Calculated maximum zone-centre phonon frequency without LO shift, density and mean nearest-neighbour distance of crystals that contain gold

The table lists the maximum zone-centre phonon frequency without LO shift, density and mean nearest-neighbour distance of 17 crystals that contain gold, which we calculate with EAM in LAMMPS.

<table>
<tr><th>crystal</th><th>structure</th><th>max. phonon at Γ, no LO shift (cm⁻¹)</th><th>density (g/cm³)</th><th>mean nearest-neighbour distance (Å)</th></tr>
<tr><td>Au2Pb</td><td>cubic Laves</td><td>127.6</td><td>15.8</td><td>2.9800</td></tr>
<tr><td>AuPt2</td><td>CdI2 type</td><td>130.3</td><td>20.6</td><td>2.7596</td></tr>
<tr><td>CuAu7</td><td>Fm-3m</td><td>138.6</td><td>18.3</td><td>2.8504</td></tr>
<tr><td>AgAu3</td><td>Cu3Au type</td><td>149.3</td><td>17.3</td><td>2.8749</td></tr>
<tr><td>CuAu7</td><td>C2/m</td><td>154.7</td><td>18.7</td><td>2.7879</td></tr>
<tr><td>Ag3Au2</td><td>R-3m</td><td>156.1</td><td>14.2</td><td>2.8639</td></tr>
<tr><td>AuPd</td><td>P4/mmm</td><td>166.8</td><td>15.9</td><td>2.8155</td></tr>
<tr><td>AuPd2</td><td>CdI2 type</td><td>173.8</td><td>14.7</td><td>2.7755</td></tr>
<tr><td>CuAu2</td><td>I4/mmm</td><td>176.8</td><td>16.6</td><td>2.7195</td></tr>
<tr><td>TiAu4</td><td>I4/m</td><td>187.3</td><td>15.9</td><td>2.9042</td></tr>
<tr><td>CuAu2Pt3</td><td>C2/m</td><td>193.6</td><td>19.4</td><td>2.6988</td></tr>
<tr><td>Ni3Au5</td><td>P4mm</td><td>228.6</td><td>16.3</td><td>2.6346</td></tr>
<tr><td>AlCu2Au</td><td>Heusler</td><td>236.6</td><td>10.2</td><td>2.6449</td></tr>
<tr><td>Ni3Au</td><td>Cu3Au type</td><td>249.4</td><td>12.5</td><td>2.5963</td></tr>
<tr><td>FeNi2Au</td><td>R-3m</td><td>268.3</td><td>11.9</td><td>2.5477</td></tr>
<tr><td>MgAuPd6</td><td>P4/mmm</td><td>334.5</td><td>11.4</td><td>2.7662</td></tr>
<tr><td>Cu2Au</td><td>cubic Laves</td><td>370.9</td><td>13.2</td><td>2.5722</td></tr>
</table>

Of all entries, Cu2Au shows the highest maximum zone-centre phonon frequency without LO shift (370.9 cm⁻¹) and Au2Pb the lowest maximum zone-centre phonon frequency without LO shift (127.6 cm⁻¹). The maximum zone-centre phonon frequency without LO shift tends to fall as the mean nearest-neighbour distance rises: where the mean nearest-neighbour distance is larger, the maximum zone-centre phonon frequency without LO shift is mostly lower. TiAu4 and AuPt2 go against this tendency. The mean nearest-neighbour distance of TiAu4 is larger (2.9042 Å against 2.7596 Å), yet its maximum zone-centre phonon frequency without LO shift is higher (187.3 cm⁻¹ against 130.3 cm⁻¹). AuPd2 and MgAuPd6 have nearly the same mean nearest-neighbour distance (2.7755 Å and 2.7662 Å), but clearly different values of maximum zone-centre phonon frequency without LO shift: 173.8 cm⁻¹ and 334.5 cm⁻¹.